Listed below are the maximum gap near the Fermi level, change in volume per atom and distance to the site's neighbours of 8 chlorine-doped crystals, as obtained from calculations at the GFN1-xTB level with tblite.

```
crystal  crystal structure                      defect  max. gap near the Fermi level (eV)  change in volume (%)  mean distance to neighbours (Å)
W2SeS3               P-6m2  Cl-doped, cell of 36 atoms                               0.583                   0.4                           2.6439
W4SeS7                  Cm  Cl-doped, cell of 24 atoms                               0.399                   0.9                           2.5996
AgBr              wurtzite  Cl-doped, cell of 48 atoms                               2.613                  -0.5                           2.6439
WSeS                 P-6m2  Cl-doped, cell of 24 atoms                               0.781                   1.7                           2.6057
BN             zinc blende  Cl-doped, cell of 32 atoms                               5.010                   8.3                           2.0903
WMoSeS3               P3m1  Cl-doped, cell of 36 atoms                               1.077                   0.8                           2.6353
ZrSeS                 Imma  Cl-doped, cell of 24 atoms                               0.645                   0.8                           2.8300
BAs            zinc blende  Cl-doped, cell of 54 atoms                               0.731                   1.7                           2.3854
```

Crystals with a larger change in volume per atom tend to have a smaller distance to the site's neighbours, although the trend is not without exceptions. One departure from the trend concerns Cl-doped ZrSeS and Cl-doped W2SeS3. With 0.8 % against 0.4 %, Cl-doped ZrSeS has the larger change in volume per atom, but its distance to the site's neighbours (2.8300 Å) is larger than that of Cl-doped W2SeS3 (2.6439 Å).